Listed below are the calculated effective electron mass and band gap of 11 sheets that contain hafnium. The calculations were done with rev-vdW-DF2 in VASP.

\begin{tabular}{lrrr}
\hline
crystal & form & electron mass (mₑ) & band gap (eV) \\
\hline
HfSnO3 & 2 layers & 0.99 & 2.60 \\
ZrHfSn2S8 & 2 layers & 0.67 & 1.19 \\
HfS2 & 3 layers & 0.44 & 1.10 \\
Hf2SnS6 & single layer & 0.49 & 1.04 \\
HfSn2SeS5 & single layer & 0.54 & 0.65 \\
Hf3Se5S & single layer & 0.34 & 0.63 \\
Hf2Se3S & single layer & 0.33 & 0.56 \\
HfSe2 & single layer & 0.32 & 0.55 \\
HfPtSe2S2 & single layer & 0.42 & 0.52 \\
HfSeS & 3 layers & 0.33 & 0.48 \\
HfPt3Te4Se4 & single layer & 0.21 & 0.32 \\
\hline
\end{tabular}

In most cases, a larger band gap goes together with a larger effective electron mass. The trend does not hold for HfS2 and HfSn2SeS5. Although HfS2 has the larger band gap of the two (1.10 eV against 0.65 eV), its effective electron mass is smaller than that of HfSn2SeS5 (0.44 mₑ against 0.54 mₑ). Averaged over the 7 crystals that contain selenium, the band gap is 0.53 eV. For the others, the mean is 1.48 eV. The band gap ranges from 0.32 eV for HfPt3Te4Se4 to 2.60 eV for HfSnO3.